Table of crystals of two elements with minimum optical phonon frequency, maximum zone-centre phonon frequency without LO shift and mean nearest-neighbour distance

Here we collect minimum optical phonon frequency, maximum zone-centre phonon frequency without LO shift and mean nearest-neighbour distance of 13 crystals of two elements, each value calculated with MACE-MPA-0 using MACE 0.3.16.

```
crystal,structure,min. optical phonon at Γ (cm⁻¹),"max. phonon at Γ, no LO shift (cm⁻¹)",mean nearest-neighbour distance (Å)
Li3N,ReO3 type,224.1,663,1.9392
Si3Ge,P-4m2,135.5,397,2.3834
V2Ni,antifluorite,172.9,193,2.4230
Al3Ir2,P-3m1,127.8,340,2.5244
MoSi2,I4/mmm,254.9,387,2.6103
TiV,I4_1/amd,-137.5,158,2.6850
Li3Ge,Fm-3m,221.8,374,2.6974
AgW2,Fmmm,33.8,115,2.7166
ReW3,Immm,99.6,187,2.7239
Hf2Zn,I4/mmm,104.3,141,2.9104
Na3As,P6_3/mmc,62.3,206,2.9695
AgSn,WC type,62.0,117,3.0272
Y3Ag2,P4/mbm,31.4,125,3.0957
```

For the mean nearest-neighbour distance, Y3Ag2 leads the table with 3.0957 Å, and Li3N comes last with 1.9392 Å. We see a general tendency for a higher maximum zone-centre phonon frequency without LO shift to go with a smaller mean nearest-neighbour distance. Compare Li3Ge with V2Ni: the maximum zone-centre phonon frequency without LO shift of Li3Ge is higher (374 cm⁻¹ against 193 cm⁻¹), and still its mean nearest-neighbour distance is larger, at 2.6974 Å against 2.4230 Å. Reading the table: negative frequencies are imaginary ones, and they show that this form of the structure is not stable.